Crystals of space group R-3m compared by elastic constant C13, elastic constant C33 and transverse speed of sound

For 8 crystals of space group R-3m, the table gives the elastic constant C13, elastic constant C33 and transverse speed of sound as calculated with MACE-MPA-0 in MACE.

```
crystal     C13 (GPa)  C33 (GPa)  transverse speed of sound (km/s)
Cd6Sb3As        30.86      49.58                              0.94
ZnSnSe2         46.55      91.40                              1.68
LuYCu6          53.06      90.60                              1.90
LaMgPO          58.90     198.11                              3.31
Ga2AsP          60.79     115.90                              2.68
Zn2Ga3InO8      97.30     285.67                              3.38
Co3Pd           97.64     366.09                              3.15
ZrV4N5         199.01     414.85                              3.80
```

The elastic constant C13 and the elastic constant C33 follow a common tendency, with a higher elastic constant C13 generally going with a higher elastic constant C33. LuYCu6 departs from this trend: its elastic constant C13 is higher than that of ZnSnSe2 (53.06 GPa against 46.55 GPa), yet its elastic constant C33 is lower (90.60 GPa against 91.40 GPa). The highest elastic constant C33 belongs to ZrV4N5, with 414.85 GPa. At the other end, the elastic constant C33 of Cd6Sb3As is lowest, with 49.58 GPa.